**Maximum gap near the Fermi level and distance to the site's neighbours of point defects in crystals that contain sulfur**

We look at the maximum gap near the Fermi level and distance to the site's neighbours of 10 point defects in crystals that contain sulfur. The numbers are calculated, not measured. The method is r2SCAN, and the program is VASP 6.6.1.

| crystal | crystal structure | defect | max. gap near the Fermi level (eV) | mean distance to neighbours (Å) |
|---|---|---|---|---|
| MoS2 | – | 12.5% I, sheet | 1.124 | 2.8601 |
| Pb8SeS7 | P2/m | 12.5% Sb | 0.547 | 2.8595 |
| NaNbS2 | P6_3/mmc | Li-doped, cell of 32 atoms | 0.815 | 2.7227 |
| HfS2 | – | Cl-doped, sheet, cell of 36 atoms | 1.728 | 2.6948 |
| MgS | rock salt | 3.7% As | 2.546 | 2.6604 |
| Sn3Se2S4 | – | 16.7% P, sheet | 1.014 | 2.6172 |
| Zn2SeS | P-4m2 | In-doped, cell of 32 atoms | 1.734 | 2.6120 |
| Cd6Te2Se3S | P3m1 | 5.56% Ga | 0.424 | 2.6035 |
| Zn2HgS3 | P3m1 | Se-doped, cell of 36 atoms | 0.579 | 2.5710 |
| Zn8Se3S5 | P3m1 | 12.5% Cu | 1.313 | 2.3529 |

There is no clear tendency linking the maximum gap near the Fermi level to the distance to the site's neighbours here. The largest distance to the site's neighbours in the table is that of MoS2 with 12.5% I. The smallest is that of Zn8Se3S5 with 12.5% Cu. The 3 crystals that contain zinc have a mean distance to the site's neighbours of 2.5120 Å. The others have a mean of 2.7169 Å.